**Computed minimum optical phonon frequency, density and maximum zone-centre phonon frequency without LO shift, crystals that contain yttrium**

The table below lists the minimum optical phonon frequency, density and maximum zone-centre phonon frequency without LO shift of 12 crystals that contain yttrium, which I calculated with PET-OMAD-S in UPET 0.3.1.

| crystal | min. optical phonon at Γ (cm⁻¹) | density (g/cm³) | max. phonon at Γ, no LO shift (cm⁻¹) |
|---|---|---|---|
| YInAs2N4 (P-4m2) | -425.00 | 6.60 | 581.40 |
| Y2AlBN4 (Cm) | -522.23 | 4.36 | 1125.19 |
| CaY2Se4 (spinel) | 41.42 | 4.26 | 229.66 |
| Y6ScAlN8 (C2/m) | -52.44 | 5.65 | 604.67 |
| YPtAs (half-Heusler) | 120.37 | 9.35 | 196.38 |
| YIn2N3 (P-3m1) | 98.18 | 7.60 | 553.67 |
| YAlIn2N4 (I-4m2) | -234.80 | 6.86 | 570.04 |
| Y2Sc3AlN6 (Cm) | 76.75 | 4.90 | 690.58 |
| Y2InN3 (Immm) | 107.05 | 6.74 | 511.88 |
| Y2H2C (I-4m2) | 141.61 | 2.99 | 1456.20 |
| YScGa2N4 (Cm) | -194.47 | 6.00 | 635.82 |
| Y2AlGa2N5 (I-4m2) | 48.73 | 5.08 | 671.53 |

The maximum zone-centre phonon frequency without LO shift ranges from 196.38 cm⁻¹ for YPtAs to 1456.20 cm⁻¹ for Y2H2C. As a rule in this table, a higher maximum zone-centre phonon frequency without LO shift goes together with a lower density. I note YScGa2N4 against CaY2Se4 as an exception: the maximum zone-centre phonon frequency without LO shift is 635.82 cm⁻¹ vs. 229.66 cm⁻¹, so the maximum zone-centre phonon frequency without LO shift of YScGa2N4 is higher, while its density, 6.00 g/cm³, is higher than the 4.26 g/cm³ I get for CaY2Se4. Where the table shows a phonon frequency below zero, the frequency is in fact imaginary, so the structure would not stay in this form.